Defect formation energy, maximum shift of a host atom and outward shift of the neighbours across germanium vacancies

Using UPET with PET-OMat-S, we computed the defect formation energy, maximum shift of a host atom and outward shift of the neighbours of 17 germanium vacancies. The table summarizes the results.

| crystal | crystal structure | defect | defect formation energy (eV) | max. shift of a host atom (Å) | mean outward shift of neighbours (Å) |
|---|---|---|---|---|---|
| Si4Ge3Sn | Pm | Ge vacancy (site 1 of 3), +0.75% biaxial strain in the (100) plane, cell of 31 atoms | 1.7 | 2.154 | -0.489 |
| Si2Ge5Sn | R3m | Ge vacancy (site 2 of 5), cell of 31 atoms | 2.4 | 2.081 | -0.600 |
| Si3Ge4Sn | Pm | Ge vacancy (next to 3 Ge and 1 Si), cell of 31 atoms | 1.0 | 2.061 | -0.581 |
| Ge3C | P3m1 | Ge vacancy (site 2 of 6), cell of 31 atoms | 0.1 | 0.487 | -0.429 |
| Si5Ge6Sn | P3m1 | Ge vacancy (site 5 of 6), cell of 47 atoms | 0.8 | 0.475 | -0.406 |
| Si3Ge3C2 | P3m1 | Ge vacancy (next to 1 C), cell of 31 atoms | -0.8 | 0.456 | 0.141 |
| SiGe6 | C2/m | Ge vacancy (site 5 of 6), cell of 41 atoms | 2.4 | 0.431 | -0.357 |
| Ge9Sn | R3m | Ge vacancy (site 8 of 9), cell of 29 atoms | 2.4 | 0.390 | -0.258 |
| SiGe | Cc | Ge vacancy (next to 1 Ge and 3 Si), cell of 35 atoms | 3.3 | 0.360 | -0.252 |
| SiGe5 | C222_1 | Ge vacancy (site 2 of 4), cell of 23 atoms | 2.7 | 0.329 | -0.211 |
| SiGe3 | P-6m2 | Ge vacancy (site 3 of 3), cell of 31 atoms | 2.4 | 0.238 | -0.159 |
| Si11Ge | P3m1 | Ge vacancy, cell of 47 atoms | 3.5 | 0.193 | -0.160 |
| HfFeGe | P-62m | Ge vacancy (next to 3 Fe and 6 Hf), cell of 26 atoms | 3.0 | 0.158 | -0.078 |
| Ru4Si3Ge | R3 | Ge vacancy, cell of 31 atoms | 2.2 | 0.129 | -0.066 |
| RhGe | Pnma | Ge vacancy, cell of 31 atoms | 2.6 | 0.123 | 0.005 |
| Hf2Ge | I4/mcm | Ge vacancy, −2% biaxial strain in the (001) plane, cell of 23 atoms | 2.8 | 0.046 | -0.037 |
| Mg2Ge | antifluorite | Ge vacancy, cell of 23 atoms | 1.4 | 0.025 | -0.025 |

The largest maximum shift of a host atom in the table belongs to the Ge vacancy in Si4Ge3Sn (2.154 Å), the smallest to the Ge vacancy in Mg2Ge (0.025 Å). On the whole, entries whose outward shift of the neighbours is larger show a smaller maximum shift of a host atom. Despite an outward shift of the neighbours of 0.141 Å, larger than the -0.160 Å of the Ge vacancy in Si11Ge, the Ge vacancy in Si3Ge3C2 has a maximum shift of a host atom of 0.456 Å, which is larger than the 0.193 Å of the Ge vacancy in Si11Ge. Averaged over the 5 entries that contain tin, the maximum shift of a host atom is 1.432 Å. For the rest it is 0.248 Å. Each defect is neutral, with its energy given for atoms exchanged with the pure elements.